### Computed maximum atomic spin moment and formation energy of selected crystals of four elements

This table holds calculated maximum atomic spin moment and formation energy for 14 crystals of four elements. The calculations were done in VASP 6.6.1 at the PBEsol level. The mean atomic mass in the table is not a result of the calculations. It follows directly from the formula.

| crystal | max. spin moment of an atom (μB) | formation energy (eV/atom) | mean atomic mass (u) |
|---|---|---|---|
| DyLuIr6B4 (P6/mmm) | 4.7 | -0.6863 | 127.84 |
| Y2MnCrO6 (P-6m2) | 3.6 | -2.7221 | 38.07 |
| MnNi5CuPt (Pmmm) | 3.2 | -0.0368 | 75.88 |
| MnFe2Ni2Pt3 (Cmmm) | 3.2 | -0.1381 | 108.66 |
| Fe2Ni2CuPt3 (Pmmm) | 3.0 | -0.1230 | 109.73 |
| Cr4InAuTe8 (F-43m) | 3.0 | -0.1475 | 110.04 |
| Ca2TiMnO6 (Fm-3m) | 2.6 | -2.8131 | 27.90 |
| Co2WGeO7 (Cm) | 2.5 | -1.4311 | 44.21 |
| Ba2LaRuO6 (P-1) | 1.9 | -2.5021 | 61.06 |
| Mn3Co2RuGe6 (Cmmm) | 1.8 | -0.1799 | 68.29 |
| CaY2FeO6 (R-3) | 1.7 | -2.7775 | 36.97 |
| Ba2VGeS6 (P-3m1) | 1.0 | -1.1882 | 59.06 |
| Zr6HfVN8 (P2/m) | 1.0 | -1.8483 | 55.55 |
| CoNi2Sn2S2 (C2/m) | 0.6 | -0.4459 | 68.27 |

Of the crystals in the table, MnNi5CuPt has the highest formation energy (-0.0368 eV/atom) and Ca2TiMnO6 the lowest (-2.8131 eV/atom). On the whole, a higher formation energy goes together with a higher mean atomic mass in this table. The tendency does not hold for MnNi5CuPt and DyLuIr6B4. With -0.0368 eV/atom against -0.6863 eV/atom, MnNi5CuPt has the higher formation energy, but with 75.88 u against 127.84 u, its mean atomic mass is lower. Co2WGeO7 and Ba2LaRuO6 form a further exception. Of the two, Co2WGeO7 has the higher formation energy, -1.4311 eV/atom versus -2.5021 eV/atom for Ba2LaRuO6. Its mean atomic mass, however, is lower: 44.21 u for Co2WGeO7 and 61.06 u for Ba2LaRuO6. The mean formation energy is -2.4492 eV/atom for the 5 crystals that contain oxygen and -0.5327 eV/atom for all others.